Calculated formation energy, maximum zone-centre phonon frequency without LO shift and minimum optical phonon frequency of 17 crystals that contain titanium (MACE-MPA-0, MACE).

| crystal | structure | formation energy (eV/atom) | max. phonon at Γ, no LO shift (cm⁻¹) | min. optical phonon at Γ (cm⁻¹) |
|---|---|---|---|---|
| TiMoSi | half-Heusler | 0.2682 | 252.5 | 180 |
| TiSi | Cmmm | -0.5425 | 376.0 | 148 |
| Zr2TiNbSi4 | Pm | -0.8027 | 388.1 | 126 |
| ZrTi2TaSi4 | Pm | -0.7179 | 400.5 | 109 |
| MgTi2Ga | I-4m2 | -0.1093 | 310.8 | 97 |
| HfTiMoN3 | I4mm | -1.2988 | 592.1 | 91 |
| TiNb3O8 | P-43m | -2.6247 | 615.6 | 87 |
| TiSnSe | P3m1 | -0.5390 | 234.1 | 43 |
| Ti2SnPb3O9 | Pm | -2.1611 | 813.7 | 40 |
| ZrTiSn2O6 | Amm2 | -2.4849 | 644.3 | -83 |
| ZrTi2NbO8 | P-4m2 | -3.0159 | 643.5 | -120 |
| YTiO3 | cubic perovskite | -3.1310 | 652.1 | -138 |
| Ca3HfTiO7 | I4mm | -3.2683 | 764.0 | -145 |
| TiPtP2Cl2 | P2/m | -0.4676 | 331.4 | -159 |
| TiIn3N4 | Pm-3m | -0.0679 | 453.2 | -178 |
| Ba3Ti2SnO9 | Cmmm | -2.9158 | 694.0 | -267 |
| K2TiPbO4 | I-4m2 | -1.7641 | 616.1 | -453 |

A higher maximum zone-centre phonon frequency without LO shift tends to go with a lower formation energy, with some exceptions. Ti2SnPb3O9 is an exception: its maximum zone-centre phonon frequency without LO shift is higher than that of ZrTi2NbO8 (813.7 cm⁻¹ against 643.5 cm⁻¹), yet its formation energy is higher (-2.1611 eV/atom against -3.0159 eV/atom). In the table, a negative value stands for an imaginary frequency. Such a frequency shows that the structure is unstable in the given form. Some of these crystals exist only on paper, and calculations of this kind do not show which can be made.